Computed change in volume per atom, distance to the site's neighbours and maximum atomic spin moment across point defects in crystals that contain tin

For 10 point defects in crystals that contain tin, the change in volume per atom, distance to the site's neighbours and maximum atomic spin moment were calculated with r2SCAN, using VASP, and the results are collected in the table.

```
crystal	crystal structure	defect	change in volume (%)	mean distance to neighbours (Å)	max. spin moment of an atom (μB)
Sn	diamond	12.5% Fe	-5.8	2.65	3.222
WSnO5	C2	Bi-doped, cell of 28 atoms	2.7	2.21	0.225
ZrSn3S8	R-3m	P-doped, cell of 24 atoms	1.3	2.57	0.304
GeSnO4	I-4m2	Bi-doped, cell of 30 atoms	3.1	2.17	0.189
SrSnO3	R-3	V-doped, cell of 30 atoms	-2.0	1.98	0.987
SnO2	P4_2/mnm	Mo-doped, cell of 24 atoms	-0.5	2.04	1.651
HfSi2SnO8	I-4m2	12.5% In	3.3	1.97	0.098
Si2SnN4	Cc	O-doped, cell of 28 atoms	0.5	1.71	0.289
Ge3SnO8	Cmmm	P-doped, cell of 24 atoms	7.7	2.10	0.210
SnSiO4	P-42_1m	In-doped, cell of 24 atoms	1.1	2.11	0.156
```

In the change in volume per atom column, the top value is found for P-doped Ge3SnO8 and the bottom value for Sn with 12.5% Fe, 7.7 % and −5.8 % respectively. As a rule, where the change in volume per atom is larger, the maximum atomic spin moment is smaller.

The tendency does not hold for Bi-doped WSnO5 compared with In-doped SnSiO4. With 2.7 % its change in volume per atom is larger than the 1.1 % of In-doped SnSiO4, while its maximum atomic spin moment of 0.225 μB is larger than 0.156 μB. Averaged over the 7 crystals that contain oxygen, the change in volume per atom is 2.2 %, and over the remaining ones it is −1.3 %.